## Table of band gap and maximum atomic spin moment for crystals that contain cobalt

Using VASP 6.6.1 and mBJ, the band gap and maximum atomic spin moment were calculated for 8 crystals that contain cobalt, as listed in the table below. Before these calculations, all structures had been relaxed with PBEsol.

| crystal | structure | band gap (eV) | max. spin moment of an atom (μB) |
|---|---|---|---|
| CoCu2SnS4 | Fmm2 | 0.45 | 2.38 |
| MgCo2O3 | P3m1 | 1.90 | 2.73 |
| Co2WSnO7 | Cm | 2.35 | 2.77 |
| Co2WSiO7 | Cm | 2.73 | 2.79 |
| CoF2 | rutile | 5.91 | 2.85 |
| ZnCoF4 | Cmmm | 5.76 | 2.86 |
| MgCoF4 | Cmmm | 6.07 | 2.86 |
| CaCoF4 | Cmmm | 6.02 | 2.86 |

A larger maximum atomic spin moment tends to come with a larger band gap in this table. ZnCoF4 does not fit this tendency. Its maximum atomic spin moment is larger than that of CoF2 (2.86 μB against 2.85 μB), yet its band gap is smaller (5.76 eV against 5.91 eV). For the 4 crystals that contain fluorine, the mean maximum atomic spin moment is 2.86 μB, while the other crystals average 2.67 μB.

These results do not settle whether each crystal can be made in practice, and some of the crystals are purely hypothetical.